Table of formation energy and lattice parameter a for crystals of space group P4/nmm that contain antimony

This table contains formation energy and lattice parameter a of 10 crystals of space group P4/nmm that contain antimony, computed at the PBE level with VASP 6.6.1. Unlike the other columns, the mean atomic mass follows from the formula alone.

```
crystal   formation energy (eV/atom)  mean atomic mass (u)  a (Å)
Pt6SbAs                       -0.110                170.90   3.96
TmFe2Sb2                      -0.171                104.83   4.28
PrNi2Sb2                      -0.647                100.36   4.49
LaSbTe                        -1.277                129.42   4.42
TbNi2Sb2                      -0.575                103.97   4.41
BaNiSbF                       -1.786                 84.20   4.49
DyNi2Sb2                      -0.560                104.68   4.40
BaZnSbF                       -1.812                 85.87   4.48
NdNi2Sb2                      -0.638                101.03   4.47
ZnHgSb                         0.053                129.24   3.90
```

Although the lattice parameter a is almost equal for BaNiSbF (4.49 Å) and NdNi2Sb2 (4.47 Å), the formation energy differs clearly, at -1.786 eV/atom against -0.638 eV/atom. In general, the formation energy is lower where the lattice parameter a is larger. Not all crystals follow this pattern. For PrNi2Sb2, the lattice parameter a is 4.49 Å and thus larger than the 4.48 Å of BaZnSbF, while the formation energy of PrNi2Sb2 (-0.647 eV/atom) is higher than that of BaZnSbF (-1.812 eV/atom). The mean lattice parameter a is 4.45 Å for the 5 crystals that contain nickel and 4.21 Å for all others.